**Computed density and mean nearest-neighbour distance across crystals of space group R-3m**

For this screening we calculated the density and mean nearest-neighbour distance of 14 crystals of space group R-3m using SevenNet-0 as implemented in SevenNet 0.13.0, and the results are collected in the table. The column with the mean atomic mass needs no calculation, since it follows from the chemical formula.

\begin{tabular}{lrrr}
\hline
crystal & mean atomic mass (u) & density (g/cm³) & mean nearest-neighbour distance (Å) \\
\hline
Hf2AlN & 99.49 & 10.37 & 2.418 \\
Ti4CN3 & 30.69 & 5.23 & 2.130 \\
TiSn3Se8 & 86.31 & 5.33 & 2.653 \\
RuMoN2 & 56.26 & 9.18 & 2.181 \\
FeCo & 57.39 & 8.44 & 2.512 \\
Y3GaN4 & 49.06 & 6.02 & 2.366 \\
ZrAlC2 & 35.56 & 5.12 & 2.235 \\
Co3Sn2S2 & 68.33 & 7.18 & 2.314 \\
LiGaO2 & 27.17 & 4.91 & 2.062 \\
Pb2SeS & 131.36 & 7.63 & 3.039 \\
Co3Sn2 & 82.84 & 8.89 & 2.567 \\
Ti3Mo2 & 67.10 & 6.93 & 2.712 \\
Sn5Se3S2 & 89.46 & 5.57 & 2.977 \\
AgPt & 151.48 & 15.21 & 2.819 \\
\hline
\end{tabular}

There is a general tendency for a larger mean nearest-neighbour distance to come with a higher mean atomic mass, with some exceptions. An exception to this trend shows up with Hf2AlN and Ti3Mo2. Although Hf2AlN has the higher mean atomic mass of the two (99.49 u against 67.10 u), its mean nearest-neighbour distance is smaller, at 2.418 Å against 2.712 Å. Pb2SeS stands out with the largest mean nearest-neighbour distance in the table (3.039 Å), and LiGaO2 has the smallest mean nearest-neighbour distance (2.062 Å).